### Mean nearest-neighbour distance, ionisation energy, electron affinity and minimum direct gap for a set of films with (10-10) faces

We consider 11 films with (10-10) faces. Their mean nearest-neighbour distance, ionisation energy, electron affinity and minimum direct gap, given in the table, are results of r2SCAN calculations carried out in the unnamed code.

```json
[
  {"crystal": "CdTe(10-10)", "crystal structure": "wurtzite", "film": "12.1 Å", "mean nearest-neighbour distance (Å)": 2.79, "ionisation energy (eV)": 5.5, "electron affinity (eV)": 3.87, "minimum direct gap (eV)": 1.674},
  {"crystal": "InAs(10-10)", "crystal structure": "wurtzite", "film": "14.9 Å", "mean nearest-neighbour distance (Å)": 2.62, "ionisation energy (eV)": 5.1, "electron affinity (eV)": 4.36, "minimum direct gap (eV)": 0.724},
  {"crystal": "InP(10-10)", "crystal structure": "wurtzite", "film": "10.7 Å", "mean nearest-neighbour distance (Å)": 2.51, "ionisation energy (eV)": 5.4, "electron affinity (eV)": 3.99, "minimum direct gap (eV)": 1.376},
  {"crystal": "AlAs(10-10)", "crystal structure": "wurtzite", "film": "10.4 Å", "mean nearest-neighbour distance (Å)": 2.41, "ionisation energy (eV)": 5.6, "electron affinity (eV)": 3.68, "minimum direct gap (eV)": 2.100},
  {"crystal": "GaIn5N6(10-10)", "crystal structure": "P31m", "film": "5.2 Å", "mean nearest-neighbour distance (Å)": 2.04, "ionisation energy (eV)": 5.1, "electron affinity (eV)": 4.65, "minimum direct gap (eV)": 0.479},
  {"crystal": "Mg3N2(10-10)", "crystal structure": "P6_3/mmc", "film": "6.0 Å", "mean nearest-neighbour distance (Å)": 2.03, "ionisation energy (eV)": 3.4, "electron affinity (eV)": 2.67, "minimum direct gap (eV)": 0.741},
  {"crystal": "Sc2InN3(10-10)", "crystal structure": "P-3m1", "film": "5.6 Å", "mean nearest-neighbour distance (Å)": 2.03, "ionisation energy (eV)": 4.0, "electron affinity (eV)": 3.34, "minimum direct gap (eV)": 0.686},
  {"crystal": "ZnO(10-10)", "crystal structure": "wurtzite", "film": "11.4 Å", "mean nearest-neighbour distance (Å)": 1.92, "ionisation energy (eV)": 5.9, "electron affinity (eV)": 4.58, "minimum direct gap (eV)": 1.287},
  {"crystal": "AlAgO2(10-10)", "crystal structure": "P6_3/mmc", "film": "5.0 Å", "mean nearest-neighbour distance (Å)": 1.90, "ionisation energy (eV)": 5.2, "electron affinity (eV)": 3.66, "minimum direct gap (eV)": 2.951},
  {"crystal": "MgZnO2(10-10)", "crystal structure": "R-3m", "film": "4.3 Å", "mean nearest-neighbour distance (Å)": 1.89, "ionisation energy (eV)": 4.1, "electron affinity (eV)": 2.92, "minimum direct gap (eV)": 1.229},
  {"crystal": "SiO2(10-10)", "crystal structure": "P3_121", "film": "15.9 Å", "mean nearest-neighbour distance (Å)": 1.59, "ionisation energy (eV)": 7.6, "electron affinity (eV)": 4.30, "minimum direct gap (eV)": 3.336}
]
```

The largest minimum direct gap in the table belongs to SiO2(10-10) (3.336 eV), the smallest to GaIn5N6(10-10) (0.479 eV). A larger minimum direct gap is generally accompanied by a higher ionisation energy in this table. Consider, as a counterexample, AlAgO2(10-10) and ZnO(10-10). The minimum direct gap is 2.951 eV for AlAgO2(10-10) and 1.287 eV for ZnO(10-10), whereas the ionisation energy is 5.2 eV and 5.9 eV, so the ionisation energy of AlAgO2(10-10) is lower despite its larger minimum direct gap. Averaged over the 3 crystals that contain nitrogen, the minimum direct gap is 0.635 eV. For the remaining crystals the mean is 1.835 eV.